Gap between filled and empty levels and maximum atomic spin moment computed for antimony-doped crystals

The table below lists the gap between filled and empty levels and maximum atomic spin moment of 8 antimony-doped crystals, calculated with SCAN in VASP. The geometries used here come from an earlier relaxation with r2SCAN.

\begin{tabular}{lrrrr}
\hline
crystal & crystal structure & defect & gap between filled and empty levels (eV) & max. spin moment of an atom (μB) \\
\hline
HfTiPb2O6 & I4mm & Sb-doped, cell of 40 atoms & 0.00 & 0.53 \\
SnSiO4 & C222\_1 & Sb-doped, cell of 24 atoms & 0.85 & 0.22 \\
HgS & P3\_221 & Sb-doped, cell of 24 atoms & 0.31 & 0.26 \\
MnS & R-3m & Sb-doped, cell of 28 atoms & 0.03 & 4.36 \\
CsCdBr3 & P6\_3/mmc & Sb-doped, cell of 30 atoms & 0.00 & 0.33 \\
ScTaSi2O8 & I-4m2 & Sb-doped, cell of 36 atoms & 0.49 & 0.20 \\
Mg2SiO4 & Cmc2\_1 & Sb-doped, cell of 42 atoms & 0.56 & 0.24 \\
SiGe3O8 & R-3 & Sb-doped, cell of 24 atoms & 0.00 & 0.30 \\
\hline
\end{tabular}

Of the crystals in the table, 4 contain silicon. Their mean gap between filled and empty levels is 0.47 eV, against 0.08 eV for the others. A larger maximum atomic spin moment mostly goes with a smaller gap between filled and empty levels in this table. The trend does not hold for every pair. Sb-doped MnS has the larger maximum atomic spin moment (4.36 μB against 0.33 μB), yet its gap between filled and empty levels is larger than that of Sb-doped CsCdBr3 (0.03 eV against 0.00 eV).